For 11 crystals that contain titanium, the Young's modulus, Poisson's ratio and density were calculated with PET-OMAD-S using UPET, and the results are given below.

```
crystal     structure  Young's modulus (GPa)  Poisson's ratio  density (g/cm³)
HfTiB4           Pmmm                 506.44            0.140             8.19
HfTiMo2C4        C2/m                 432.12            0.236             9.16
Ti2Ta4WC7          Cm                 408.97            0.264            12.22
Ti2Nb3CN4        Immm                 372.49            0.278             7.23
Zr2TiC3        I4/mmm                 371.24            0.216             6.21
HfTiSi4          Amm2                 228.52            0.213             6.29
Ti4FeRe3        Im-3m                 202.72            0.340            11.79
Ti2TaNbAl4     I4/mmm                 156.12            0.294             6.16
LuTiH4         P4/mmm                 146.55            0.265             7.48
Ti4AlCu3       I4/mmm                  92.04            0.367             6.00
TiZnCuAgS4        I-4                  55.32            0.381             4.37
```

- At 0.381, the Poisson's ratio of TiZnCuAgS4 is the highest in the table. The lowest is that of HfTiB4, at 0.140.
- Crystals with a higher Young's modulus mostly have a lower Poisson's ratio.
- Ti2Ta4WC7 and HfTiSi4 go against this tendency. The Young's modulus of Ti2Ta4WC7 is higher (408.97 GPa against 228.52 GPa), yet its Poisson's ratio is higher: 0.264 against 0.213.
- Averaged over the 3 crystals that contain hafnium, the Poisson's ratio is 0.196. For the rest it is 0.301.